## Calculated density and volume per atom of crystals that contain antimony

The table lists the density and volume per atom of 11 crystals that contain antimony, as calculated with PBE in the unnamed plane-wave code.

```
crystal    structure  density (g/cm³)  volume per atom (Å³)
OsB2Sb3       P4/mmm              9.1                  17.6
Be2SbP3       P4/mmm              3.1                  21.0
OsSb3     Cu3Au type             10.3                  22.5
Sb3As     Cu3Au type              7.2                  25.5
ScSbS3          P6mm              3.0                  29.3
Al3GaSb4        P3m1              4.4                  30.1
In3SbAs2       I-4m2              5.4                  31.8
BiSb2O2       P6/mmm              5.0                  32.1
InSb          P3_121              6.0                  32.6
CaSb4           C2/m              5.1                  34.1
AlIn2Sb3        P3m1              5.0                  34.3
```

Among the crystals listed, AlIn2Sb3 has the largest volume per atom, at 34.3 Å³, and OsB2Sb3 the smallest, at 17.6 Å³. Within this set, the density gives no clear indication of the volume per atom. The mean atomic mass, divided by the volume per atom, yields the density. When the mass is expressed in u and the volume in Å³, the result is multiplied by 1.6605 to obtain g/cm³. A mean volume per atom of 32.9 Å³ is found for the 3 crystals that contain indium. The others average 26.5 Å³.

The volumes given by PBE tend to exceed measured values slightly. As a result, densities come out slightly too low.